### Results for crystals with the Heusler structure: mean nearest-neighbour distance, Young's modulus and Poisson's ratio

Below are 14 crystals with the Heusler structure with their mean nearest-neighbour distance, Young's modulus and Poisson's ratio, as calculated in MACE with MACE-MPA-0.

```
crystal	mean nearest-neighbour distance (Å)	Young's modulus (GPa)	Poisson's ratio
LiMg2Ag	2.89	59.1	0.259
ZrCu2Au	2.74	113.4	0.362
BeFeCo2	2.38	242.6	0.294
MgInNi2	2.68	112.8	0.323
NaLi2Pb	3.06	48.1	0.221
MnInCu2	2.70	99.9	0.349
TiTaMo2	2.78	122.1	0.387
FeCo2Si	2.43	222.5	0.341
MnInNi2	2.63	108.1	0.360
CdCo2Hg	2.73	88.1	0.367
Ca2LiTl	3.35	42.5	0.199
Mg2AgAu	2.87	69.5	0.325
ZrGaCo2	2.62	198.2	0.312
MgCdAg2	2.91	45.2	0.383
```

In terms of mean nearest-neighbour distance, BeFeCo2 sits at the low end with 2.38 Å and Ca2LiTl at the high end with 3.35 Å. On the whole, the Young's modulus and the mean nearest-neighbour distance move in opposite directions: a higher Young's modulus tends to come with a smaller mean nearest-neighbour distance. The trend breaks for TiTaMo2 and MnInCu2. TiTaMo2 has a Young's modulus of 122.1 GPa and MnInCu2 one of 99.9 GPa, yet the mean nearest-neighbour distance is 2.78 Å for TiTaMo2 and 2.70 Å for MnInCu2, so larger for TiTaMo2. ZrCu2Au and MnInNi2 also go against the trend: the Young's modulus of ZrCu2Au is higher (113.4 GPa against 108.1 GPa), yet its mean nearest-neighbour distance is larger (2.74 Å against 2.63 Å).